For 10 single layers, mean nearest-neighbour distance and net spin moment per atom were calculated with SIESTA 5.4.2 at the WC level, and the results are collected below.

```
crystal    mean nearest-neighbour distance (Å)  net moment per atom (μB)
ZrTaMoSe6                                 2.60                      0.09
NiIBr                                     2.60                      0.67
NiICl                                     2.52                      0.66
HfVSe2S2                                  2.46                      0.18
TaVSe2S2                                  2.44                      0.21
CrSbS3                                    2.41                      0.60
VS2                                       2.35                      0.25
NiIF                                      2.34                      0.61
V2Br3F3                                   2.18                      0.50
CoNiO4                                    1.86                      0.16
```

Across these crystals, mean nearest-neighbour distance does not follow net spin moment per atom in any obvious way.